This covers 13 crystals with the cubic Laves structure. The mean nearest-neighbour distance, Debye temperature, Young's modulus and Poisson's ratio in the table were all obtained from r2SCAN calculations in GPAW.

| crystal | mean nearest-neighbour distance (Å) | elastic Debye temperature (K) | Young's modulus (GPa) | Poisson's ratio |
|---|---|---|---|---|
| HfAl2 | 2.7813 | 477.2 | 249 | 0.18 |
| YPt2 | 2.8624 | 291.7 | 200 | 0.31 |
| NaPt2 | 2.8114 | 297.8 | 180 | 0.27 |
| LuAl2 | 2.8796 | 403.5 | 171 | 0.19 |
| YAl2 | 2.9358 | 497.1 | 159 | 0.19 |
| ZrZn2 | 2.7461 | 373.6 | 156 | 0.27 |
| HfCd2 | 2.9562 | 264.5 | 133 | 0.28 |
| LaAl2 | 3.0403 | 375.9 | 120 | 0.22 |
| BaPt2 | 3.0021 | 207.8 | 109 | 0.34 |
| CaPd2 | 2.8736 | 292.2 | 107 | 0.33 |
| SrPd2 | 2.9437 | 252.0 | 92 | 0.33 |
| BaRh2 | 2.9602 | 225.9 | 86 | 0.36 |
| Au2Bi | 3.0119 | 143.3 | 61 | 0.41 |

LaAl2 has the largest mean nearest-neighbour distance in the table (3.0403 Å), and ZrZn2 has the smallest mean nearest-neighbour distance (2.7461 Å). The Young's modulus and the mean nearest-neighbour distance tend to move in opposite directions here. Where the Young's modulus is higher, the mean nearest-neighbour distance is usually smaller. It doesn't hold for YPt2 and ZrZn2. With 200 GPa against 156 GPa, YPt2 has the higher Young's modulus of the two, yet its mean nearest-neighbour distance (2.8624 Å) is larger than that of ZrZn2 (2.7461 Å). HfCd2 and CaPd2 are another exception: HfCd2 has the higher Young's modulus (133 GPa against 107 GPa), but its mean nearest-neighbour distance is larger (2.9562 Å against 2.8736 Å).